# Computed density, Young's modulus, elastic constant C13 and mean nearest-neighbour distance in crystals that contain tungsten

Here are the density, Young's modulus, elastic constant C13 and mean nearest-neighbour distance I got for 13 crystals that contain tungsten. All values were calculated in the unnamed plane-wave code with PBE.

| crystal | density (g/cm³) | Young's modulus (GPa) | C13 (GPa) | mean nearest-neighbour distance (Å) |
|---|---|---|---|---|
| TaW2MoN4 (P3m1) | 14.028 | 544 | 193.1 | 2.176 |
| WMo3N4 (P-6m2) | 10.796 | 533 | 198.0 | 2.159 |
| TaW6Mo (R-3m) | 17.578 | 363 | 197.8 | 2.762 |
| AlW2 (P4_2/mnm) | 14.180 | 313 | 112.5 | 2.567 |
| NbCrW2P2 (P4mm) | 10.880 | 301 | 87.7 | 2.531 |
| AlW3C2 (P6_3/mmc) | 13.239 | 265 | 176.8 | 2.244 |
| TiWO4 (I-4m2) | 7.307 | 232 | 45.8 | 1.967 |
| WO3 (P4/nmm) | 6.718 | 216 | 78.1 | 1.830 |
| WSiAs (P4/nmm) | 10.124 | 206 | 121.3 | 2.579 |
| WSn2 (P6_422) | 11.700 | 169 | 91.2 | 2.924 |
| WPb2 (P6_422) | 14.544 | 82 | 79.8 | 2.994 |
| CaWO4 (I4_1/amd) | 5.132 | 66 | 44.4 | 1.889 |
| WPbO4 (I4_1/amd) | 7.012 | 46 | 46.1 | 1.927 |

WMo3N4 had the highest elastic constant C13 in the table (198.0 GPa), and CaWO4 had the lowest elastic constant C13 (44.4 GPa). There was a general tendency for a higher Young's modulus to go with a higher elastic constant C13. One exception was NbCrW2P2: its Young's modulus was higher than that of WSiAs (301 GPa against 206 GPa), yet its elastic constant C13 was lower (87.7 GPa against 121.3 GPa). TiWO4 and WSn2 broke the trend as well: TiWO4 had the higher Young's modulus (232 GPa against 169 GPa), yet its elastic constant C13 was lower than that of WSn2 (45.8 GPa against 91.2 GPa). The 3 crystals that contain molybdenum had a mean elastic constant C13 of 196.3 GPa, against 88.4 GPa for the rest.